### Maximum zone-centre phonon frequency without LO shift and shear modulus of crystals that contain carbon

This table lists the maximum zone-centre phonon frequency without LO shift and shear modulus of 7 crystals that contain carbon, calculated with PET-OMAD-S+D3(BJ) in UPET 0.3.1.

```
crystal,structure,"max. phonon at Γ, no LO shift (cm⁻¹)",shear modulus (GPa)
Si4SnC5,P3m1,918.41,149
ZrSi5C6,P31m,910.74,121
HfSiC2,P6_3mc,848.44,59
Si5GeC4,I-4,782.44,103
HfSiC2,R3m,789.04,53
Si5PbC6,P31m,887.56,151
SnC7,P-43m,1138.80,198
```

The maximum zone-centre phonon frequency without LO shift and the shear modulus broadly increase together: where the maximum zone-centre phonon frequency without LO shift is higher, the shear modulus is usually higher. Si4SnC5 and Si5PbC6 run against the tendency: with a maximum zone-centre phonon frequency without LO shift of 918.41 cm⁻¹ against 887.56 cm⁻¹, Si4SnC5 has the higher maximum zone-centre phonon frequency without LO shift, whereas its shear modulus, 149 GPa against 151 GPa, is lower. Within the table, the maximum zone-centre phonon frequency without LO shift is highest for SnC7, at 1138.80 cm⁻¹, and lowest for Si5GeC4, at 782.44 cm⁻¹.